This table contains calculated values of density, mean nearest-neighbour distance, Debye temperature and shear modulus for 8 crystals that contain molybdenum. The calculations used PBEsol and were carried out in the unnamed plane-wave code.

```
crystal,structure,density (g/cm³),mean nearest-neighbour distance (Å),elastic Debye temperature (K),shear modulus (GPa)
RuMo,P4/mmm,11.4,2.72,469.7,134.03
AlWMo2,P4_2/mmc,11.2,2.53,471.1,137.15
VMo4Si2Ge,I4/mcm,8.3,2.51,528.5,123.15
TaWMo2N4,Pmm2,12.6,2.16,615.3,202.67
VNi4Mo,Pmmm,9.2,2.49,492.5,102.26
TiCo3Rh3Mo,P4mm,10.5,2.54,549.0,155.14
NbMo2,CdI2 type,9.9,2.74,426.7,102.63
GaMoO4,Cmmm,6.1,1.93,651.4,111.96
```

The highest Debye temperature in the table belongs to GaMoO4 (651.4 K), the lowest to NbMo2 (426.7 K). On the whole, mean nearest-neighbour distance decreases as Debye temperature increases. Entries with a higher Debye temperature mostly show a smaller mean nearest-neighbour distance. TiCo3Rh3Mo and VNi4Mo deviate from this tendency. TiCo3Rh3Mo has the higher Debye temperature of the two (549.0 K against 492.5 K), yet its mean nearest-neighbour distance is larger than that of VNi4Mo (2.54 Å against 2.49 Å).